Crystals of space group P-6m2 that contain carbon, computed lattice parameter a and formation energy

Calculations with rVV10 in VASP 6.6.1 gave lattice parameter a and formation energy for 8 crystals of space group P-6m2 that contain carbon. The results are listed below.

```json
[
  {"crystal": "GePbC2", "a (Å)": 3.5647, "formation energy (eV/atom)": 1.60},
  {"crystal": "Ti4AlPbC2", "a (Å)": 3.1669, "formation energy (eV/atom)": -0.60},
  {"crystal": "Ti4AlSnC2", "a (Å)": 3.1390, "formation energy (eV/atom)": -0.69},
  {"crystal": "Ti4AlGeC2", "a (Å)": 3.0954, "formation energy (eV/atom)": -0.74},
  {"crystal": "Ti4AlGaC2", "a (Å)": 3.0856, "formation energy (eV/atom)": -0.72},
  {"crystal": "Ti4AlSiC2", "a (Å)": 3.0734, "formation energy (eV/atom)": -0.72},
  {"crystal": "TaW2CN2", "a (Å)": 2.9476, "formation energy (eV/atom)": -0.52},
  {"crystal": "TaMo2CN2", "a (Å)": 2.9460, "formation energy (eV/atom)": -0.59}
]
```

The lattice parameter a is largest for GePbC2 (3.5647 Å) and smallest for TaMo2CN2 (2.9460 Å). Here the formation energy says little about the lattice parameter a. No clear trend is seen. Series with one element moving down a group: Ti4AlSiC2 3.0734 Å, Ti4AlGeC2 3.0954 Å, Ti4AlSnC2 3.1390 Å, Ti4AlPbC2 3.1669 Å. The lattice parameter a rises at each step.